**Table of crystals with the cubic perovskite structure with lattice parameter a and formation energy**

Here are 11 crystals with the cubic perovskite structure with their lattice parameter a and formation energy. These values come from rSCAN calculations run in VASP.

```
crystal   a (Å)  formation energy (eV/atom)
TlPbI3   6.2608                      -0.757
CsSnI3   6.2533                      -1.155
CsSnBr3  5.8402                      -1.432
RbCdBr3  5.5087                      -1.500
KBiO3    4.2066                      -1.248
HfPbO3   4.1148                      -2.838
KNbO3    4.0255                      -2.694
BaTiO3   4.0029                      -3.418
KTaO3    3.9915                      -2.963
LaAlO3   3.7775                      -3.700
YAlO3    3.6742                      -3.604
```

The largest lattice parameter a in the table belongs to TlPbI3 (6.2608 Å). The smallest belongs to YAlO3 (3.6742 Å). Lattice parameter a and formation energy broadly move in the same direction in this set: a larger lattice parameter a tends to come with a higher formation energy.

Compare CsSnBr3 with KBiO3. Although CsSnBr3 has the larger lattice parameter a, 5.8402 Å against 4.2066 Å, its formation energy of -1.432 eV/atom is lower than that of KBiO3, -1.248 eV/atom. Among the 7 crystals that contain oxygen, the mean lattice parameter a is 3.9704 Å. The remaining crystals give 5.9657 Å.